Shear modulus and elastic constant C33 computed for crystals of three elements

The table below lists the shear modulus and elastic constant C33 of 15 crystals of three elements, all calculated with MACE-MPA-0 in MACE.

| crystal | shear modulus (GPa) | C33 (GPa) |
|---|---|---|
| Ti5NbN6 (P-3m1) | 155.72 | 402.27 |
| Sc5InN6 (P-3m1) | 132.54 | 350.37 |
| Hf3W2Si3 (P6_3/mcm) | 97.65 | 458.90 |
| AlCo2Rh (R-3m) | 85.27 | 363.90 |
| Zr3Mo2Si3 (P6_3/mcm) | 79.65 | 385.61 |
| Si9SnC2 (P3) | 34.83 | 135.81 |
| Si12SnC3 (P3m1) | 34.58 | 189.24 |
| AlIn2P3 (P3m1) | 33.23 | 142.04 |
| Hf2NiIr (P4/mmm) | 28.93 | 188.85 |
| NaZnP (P4/nmm) | 23.45 | 78.47 |
| Bi2SeO2 (I4/mmm) | 18.12 | 129.54 |
| Li6PtPb2 (P-62m) | 13.46 | 63.39 |
| Pb2SO (R-3m) | 9.29 | 91.80 |
| GeSn2Pb2 (R3m) | 8.37 | 46.87 |
| CsIBr2 (R-3m) | 3.77 | 27.07 |

Of the crystals in the table, Hf3W2Si3 has the highest elastic constant C33 (458.90 GPa) and CsIBr2 the lowest elastic constant C33 (27.07 GPa). On the whole, the elastic constant C33 goes up with the shear modulus: where the shear modulus is higher, the elastic constant C33 is mostly higher too. Compare Sc5InN6 with Zr3Mo2Si3: the shear modulus is 132.54 GPa for Sc5InN6 and 79.65 GPa for Zr3Mo2Si3, so Sc5InN6 has the higher shear modulus. Even so, its elastic constant C33 of 350.37 GPa is lower than the 385.61 GPa of Zr3Mo2Si3. If you separate out the 3 crystals that contain lead, their mean elastic constant C33 is 67.35 GPa, compared with 237.67 GPa for the rest.